# Computed electron affinity, minimum direct gap and ionisation energy of films with (110) faces that contain tin

Using GPAW 26.7.0 and HSE06@PBE, we determined the electron affinity, minimum direct gap and ionisation energy of 9 films with (110) faces that contain tin. The table summarizes these results. The geometries were taken from an earlier relaxation with PBEsol.

<table>
<tr><th>crystal</th><th>crystal structure</th><th>film</th><th>electron affinity (eV)</th><th>minimum direct gap (eV)</th><th>ionisation energy (eV)</th></tr>
<tr><td>ZrSnS4(110)</td><td>Imma</td><td>10.3 Å</td><td>4.8</td><td>2.01</td><td>6.80</td></tr>
<tr><td>Hf3Sn3Te2S10(110)</td><td>–</td><td>8 Å, Te at the surface</td><td>5.0</td><td>1.06</td><td>6.05</td></tr>
<tr><td>SnO2(110)</td><td>rutile</td><td>10.1 Å</td><td>6.4</td><td>2.24</td><td>8.59</td></tr>
<tr><td>Sn2SeS3(110)</td><td>Imm2</td><td>10.5 Å</td><td>4.9</td><td>1.49</td><td>6.42</td></tr>
<tr><td>SnSe2(110)</td><td>I-42d</td><td>10.2 Å</td><td>4.5</td><td>1.96</td><td>6.50</td></tr>
<tr><td>SrSnS2(110)</td><td>–</td><td>8 Å, Sn at the surface</td><td>3.9</td><td>1.80</td><td>5.65</td></tr>
<tr><td>GeSnTeSe(110)</td><td>P4mm</td><td>11.8 Å</td><td>3.6</td><td>0.88</td><td>4.41</td></tr>
<tr><td>Sn7Se5S2(110)</td><td>C2/m</td><td>8.1 Å</td><td>3.8</td><td>1.50</td><td>5.04</td></tr>
<tr><td>SiSn(110)</td><td>zinc blende</td><td>8.5 Å, H-capped</td><td>3.1</td><td>1.76</td><td>4.87</td></tr>
</table>

Across the table, the minimum direct gap and the ionisation energy mostly increased together. The comparison of SiSn(110) with Hf3Sn3Te2S10(110) ran counter to this: a minimum direct gap of 1.76 eV against 1.06 eV came with an ionisation energy of 4.87 eV against 6.05 eV, so the ionisation energy of SiSn(110) was lower. The largest minimum direct gap in the table was found for SnO2(110), at 2.24 eV, and the smallest for GeSnTeSe(110), at 0.88 eV.